### Volume per atom, formation energy and net spin moment per atom for a set of crystals that contain lanthanum

Here we look at 10 crystals that contain lanthanum. For each one, the volume per atom, formation energy and net spin moment per atom were calculated with PBE, using VASP 6.6.1.

| crystal | structure | volume per atom (Å³) | formation energy (eV/atom) | net moment per atom (μB) |
|---|---|---|---|---|
| La2Mg17Mn4 | Cm | 22.6 | 0.15 | 0.3 |
| La2Zn8Co | P4/mmm | 20.6 | -0.10 | 0.0 |
| LaFeB2 | P4_1 | 15.3 | -0.12 | 0.3 |
| LaCr4Al8 | I4/mmm | 16.0 | -0.18 | 0.0 |
| La3Cr3Bi4 | I-4 | 28.4 | -0.23 | 1.0 |
| La2CrGa10 | I4/mmm | 20.1 | -0.36 | 0.2 |
| LaAl4Co | Pmma | 18.2 | -0.52 | 0.0 |
| LaCo2BP | Cmcm | 14.3 | -0.55 | 0.0 |
| LaCoSO2 | Pmm2 | 15.2 | -1.77 | 0.1 |
| La2GaFeO6 | R-3 | 12.3 | -2.52 | 0.5 |

As a rule, crystals with a larger volume per atom also have a higher formation energy, though there are exceptions. Compare La2CrGa10 with LaFeB2. Although La2CrGa10 has the larger volume per atom of the two (20.1 Å³ and 15.3 Å³), its formation energy of -0.36 eV/atom is lower than the -0.12 eV/atom of LaFeB2.